# Calculated density, volume per atom and density of states near the Fermi level for crystals that contain hafnium

This file holds density, volume per atom and density of states near the Fermi level for 10 crystals that contain hafnium. The values come from PBEsol calculations run in CP2K 2026.2. The mean atomic mass is given by the formula of each crystal. It is not a result of the calculations.

| crystal | structure | density (g/cm³) | volume per atom (Å³) | DOS within 0.2 eV of the Fermi level (states/eV per atom) | mean atomic mass (u) |
|---|---|---|---|---|---|
| HfWSe5 | I4mm | 4.52 | 39.8 | 0.576 | 108.17 |
| HfTaW2Mo2 | Imm2 | 14.66 | 17.3 | 0.513 | 153.17 |
| Hf4CuAu | C2/m | 14.14 | 19.1 | 0.486 | 162.41 |
| Hf2TaNbSi4 | Pmmm | 9.46 | 16.3 | 0.462 | 92.90 |
| HfTiNb2N4 | P2/m | 9.24 | 10.5 | 0.393 | 58.52 |
| HfTiAl4 | F-43m | 5.60 | 16.5 | 0.393 | 55.71 |
| ZrHf2TaN4 | R-3m | 12.74 | 11.2 | 0.333 | 85.65 |
| Hf3CN2 | P-3m1 | 13.68 | 11.6 | 0.251 | 95.92 |
| HfSi2 | Cmcm | 8.10 | 16.0 | 0.239 | 78.22 |
| HfNb3N4 | P-6m2 | 9.90 | 10.8 | 0.190 | 64.15 |

Sorting by volume per atom roughly sorts by density of states near the Fermi level too. Crystals with a larger volume per atom mostly have a higher density of states near the Fermi level. One exception is HfSi2. It has a larger volume per atom than HfTiNb2N4 (16.0 Å³ against 10.5 Å³), but its density of states near the Fermi level is lower (0.239 states/eV per atom against 0.393 states/eV per atom).